PET-OMat-S calculations in UPET supplied the Young's modulus, volume per atom and density of the 19 crystals that contain niobium in the following table.

| crystal | structure | Young's modulus (GPa) | volume per atom (Å³) | density (g/cm³) |
|---|---|---|---|---|
| Nb2InAsS4 | P-3m1 | 65.2 | 20.461 | 5.11 |
| NbAlSe2O2 | Cmmm | 90.8 | 15.913 | 5.39 |
| Nb2VB3 | I4/mmm | 322.0 | 11.621 | 6.41 |
| Nb2Mo2Se5S | Pm | 90.0 | 19.591 | 6.82 |
| NbWSi4 | Cmmm | 332.6 | 14.218 | 7.57 |
| HfNbAlC | P-3m1 | 245.1 | 15.754 | 8.18 |
| NbMoN | P3m1 | 213.2 | 13.264 | 8.47 |
| TiTaNbC3 | P-3m1 | 438.9 | 10.974 | 9.02 |
| TaNb3C4 | Pm-3m | 403.7 | 11.377 | 9.26 |
| Hf3NbO8 | Amm2 | 172.4 | 11.154 | 9.38 |
| TiTaNbCo9 | P4mm | 275.4 | 11.846 | 9.95 |
| Ta2Nb4CN2 | C2 | 269.2 | 13.863 | 10.30 |
| Hf2Nb3N5 | R-3m | 262.9 | 11.306 | 10.37 |
| Hf2NbVN4 | Cm | 325.0 | 11.036 | 10.47 |
| NbCoRhRu | Pmmm | 315.9 | 13.970 | 10.57 |
| Ta2Nb3N5 | P-6m2 | 537.0 | 11.041 | 10.69 |
| Ta3NbC4 | P4/mmm | 441.2 | 11.277 | 12.59 |
| Ta2Nb | P-3m1 | 85.9 | 18.298 | 13.76 |
| TaNb5W6 | Cm | 178.7 | 17.115 | 14.14 |

- Ta2Nb3N5 shows the highest Young's modulus in the table (537.0 GPa), Nb2InAsS4 the lowest (65.2 GPa).
- On the whole, the volume per atom is smaller where the Young's modulus is higher.
- An exception is NbWSi4: its Young's modulus is higher than that of Hf3NbO8 (332.6 GPa against 172.4 GPa), yet its volume per atom is larger (14.218 Å³ against 11.154 Å³).
- The 5 crystals that contain carbon have a mean Young's modulus of 359.6 GPa, the remainder one of 233.4 GPa.